Table of elastic constant C12, linear thermal expansion coefficient at 300 K and elastic constant C44 for crystals of space group P4/nmm

For 9 crystals of space group P4/nmm, the elastic constant C12, linear thermal expansion coefficient at 300 K and elastic constant C44 were calculated with PET-OMAD-S, using UPET 0.3.1. The results are given in the table below.

```
crystal  C12 (GPa)  linear thermal expansion at 300 K (×10⁻⁶/K)  C44 (GPa)
HfSnSe       95.26                                           11       37.6
NaZnP        21.93                                           26       25.0
HfSiS        96.69                                            8       82.5
HfGeSe       89.07                                           10       71.3
NaMgSb        8.43                                           28       12.3
TaRuN       274.28                                            6      132.0
LaAuSb2      52.02                                           16       27.6
NaMgAs        8.33                                           31       13.7
YAgSb2       57.52                                           17       38.9
```

- The largest linear thermal expansion coefficient at 300 K in the table belongs to NaMgAs, at 31 ×10⁻⁶/K, and the smallest to TaRuN, at 6 ×10⁻⁶/K.
- The elastic constant C12 broadly runs against the linear thermal expansion coefficient at 300 K: where the linear thermal expansion coefficient at 300 K is larger, the elastic constant C12 is mostly lower.
- The tendency does not hold for every pair. For HfSnSe, the linear thermal expansion coefficient at 300 K is larger than for HfGeSe (11 ×10⁻⁶/K and 10 ×10⁻⁶/K), but the elastic constant C12 is higher (95.26 GPa and 89.07 GPa).